The values in the following table, the maximum shift of a host atom and defect formation energy of 12 point defects in crystals that contain nitrogen, were obtained from PET-OMat-S calculations in UPET.

| crystal | crystal structure | defect | max. shift of a host atom (Å) | defect formation energy (eV) |
|---|---|---|---|---|
| W2MoN3 | P-6m2 | W vacancy, cell of 23 atoms | 0.141 | -1.4 |
| WN | WC type | W vacancy, cell of 35 atoms | 0.158 | -2.2 |
| ScInN2 | C2/m | Sc-on-In antisite, cell of 32 atoms | 0.079 | -4.5 |
| GaN | wurtzite | Li interstitial, +4.5% biaxial strain in the (0001) plane, cell of 37 atoms | 0.112 | 0.5 |
| Si2GeSn3N8 | Pm | Li interstitial, cell of 29 atoms | 0.183 | -1.4 |
| Hf4CN3 | Pm-3m | Hf vacancy (next to 6 N), cell of 31 atoms | 0.081 | 2.4 |
| AlBAsN | Cm | Al-on-As antisite, −1.5% biaxial strain in the (10-10) plane, cell of 36 atoms | 0.121 | 2.6 |
| GaAlN2 | P3m1 | N-on-Al antisite, cell of 36 atoms | 0.206 | 8.9 |
| Cu4BN2Cl | P4/mmm | Cl-on-N antisite, cell of 32 atoms | 0.567 | 2.0 |
| Nb2CN | Imm2 | N vacancy, cell of 31 atoms | 0.037 | 3.8 |
| Sc3In2N5 | C2/m | In-on-Sc antisite (site 2 of 2), cell of 30 atoms | 0.054 | 4.6 |
| ZrTi4N5 | R-3m | B interstitial, cell of 41 atoms | 0.452 | 4.6 |

The maximum shift of a host atom ranges from 0.037 Å for the N vacancy in Nb2CN up to 0.567 Å for the Cl-on-N antisite in Cu4BN2Cl. For these crystals, there is no evident connection between the defect formation energy and the maximum shift of a host atom. Each defect is neutral, and its energy assumes that atoms are exchanged with the pure elements.